### Crystals of space group Pm-3m: elastic constant C44, density and volume per atom

For 15 crystals of space group Pm-3m, the elastic constant C44, density and volume per atom below were calculated with LDA in VASP.

| crystal | C44 (GPa) | density (g/cm³) | volume per atom (Å³) |
|---|---|---|---|
| Fe4N | 113.1 | 8.138 | 9.688 |
| YAl3N4 | 202.2 | 4.641 | 10.102 |
| Ga3InN4 | 181.6 | 7.806 | 10.104 |
| Fe3RhN | 109.9 | 9.313 | 10.143 |
| YGa3N4 | 144.3 | 6.805 | 10.801 |
| Sc3InN4 | 153.8 | 5.620 | 11.291 |
| ScIn3N4 | 132.2 | 7.721 | 11.974 |
| RhRu3N | 136.4 | 11.526 | 12.106 |
| YIn3N4 | 119.4 | 7.946 | 12.784 |
| InBi3N4 | 60.0 | 10.795 | 15.340 |
| S | 11.2 | 3.278 | 16.240 |
| Ge | 12.7 | 6.430 | 18.756 |
| LaY3Se4 | 12.9 | 6.319 | 23.700 |
| Sb | 9.9 | 7.137 | 28.328 |
| Bi | 5.2 | 10.618 | 32.682 |

The elastic constant C44 ranges from 5.2 GPa for Bi to 202.2 GPa for YAl3N4. Elastic constant C44 and volume per atom mostly move in opposite directions here. Compare Sc3InN4 and Fe4N: the elastic constant C44 is 153.8 GPa against 113.1 GPa, the volume per atom 11.291 Å³ against 9.688 Å³, so Sc3InN4 combines a higher elastic constant C44 with a volume per atom that is larger. Moving one element down its group gives YAl3N4 202.2 GPa, YGa3N4 144.3 GPa, YIn3N4 119.4 GPa. The elastic constant C44 falls throughout. With LDA, volumes usually come out slightly too small and densities slightly too large.